**Densities of states near the Fermi level for a set of crystals that contain silicon**

Calculations with optB88-vdW in SIESTA were carried out for 12 crystals that contain silicon, and the resulting densities of states near the Fermi level are tabulated below. The crystal structures had been relaxed with PBEsol before these calculations were made. Unlike the other columns, the mean atomic mass is obtained from the formula alone and was not calculated.

| crystal | DOS within 0.2 eV of the Fermi level (states/eV per atom) | mean atomic mass (u) |
|---|---|---|
| PdPtSiGe (P2_1/m) | 0.281 | 100.6 |
| Pt6Si2Pb (P-62m) | 0.215 | 159.3 |
| NiPtSiGe (P2_1/m) | 0.362 | 88.6 |
| MgMn2Ni4Si (R-3m) | 0.641 | 49.6 |
| Si2GeSnC2 (Imm2) | 0.259 | 45.3 |
| Co2RuSi6 (P-3m1) | 0.350 | 43.0 |
| PdPt6Si2 (P-62m) | 0.715 | 148.1 |
| Ni2SiGe (P2_1/m) | 0.264 | 54.5 |
| La2AgSi2Pb (Imm2) | 0.535 | 108.2 |
| HfTiIr2Si4 (Pm) | 0.541 | 90.4 |
| Pt6Si2Ge (P-62m) | 0.203 | 144.4 |
| TaNbSi4 (P4/mmm) | 0.283 | 64.4 |

For the crystals listed here, the mean atomic mass cannot be predicted from the density of states near the Fermi level in any clear way. The table may be divided into the 5 crystals that contain germanium and the others. The mean density of states near the Fermi level is 0.274 states/eV per atom in the first group and 0.469 states/eV per atom in the second.